For each of 10 crystals of space group R3m, the table gives the elastic constant C12 and volume per atom as calculated with MACE-MPA-0 in MACE 0.3.16.

```
crystal     C12 (GPa)  volume per atom (Å³)
LaLuBiSb         30.8                32.492
AgInTe2          31.1                35.188
Mg4SiPb          31.8                24.151
ZnCuTeS          40.8                23.099
Si4Ge7Sn3        44.6                24.764
BaAlInO4         89.3                14.672
ScTaPd2Sn2       93.8                20.794
Hf2NiPtSn2       99.9                20.292
TiCrC           123.5                10.963
TiAlCN          148.4                 9.550
```

- Crystals with a higher elastic constant C12 mostly have a smaller volume per atom.
- The tendency does not hold for AgInTe2 and LaLuBiSb. With 31.1 GPa against 30.8 GPa, AgInTe2 has the higher elastic constant C12, but its volume per atom, 35.188 Å³, is larger than that of LaLuBiSb, 32.492 Å³.
- The volume per atom is largest for AgInTe2 (35.188 Å³) and smallest for TiAlCN (9.550 Å³).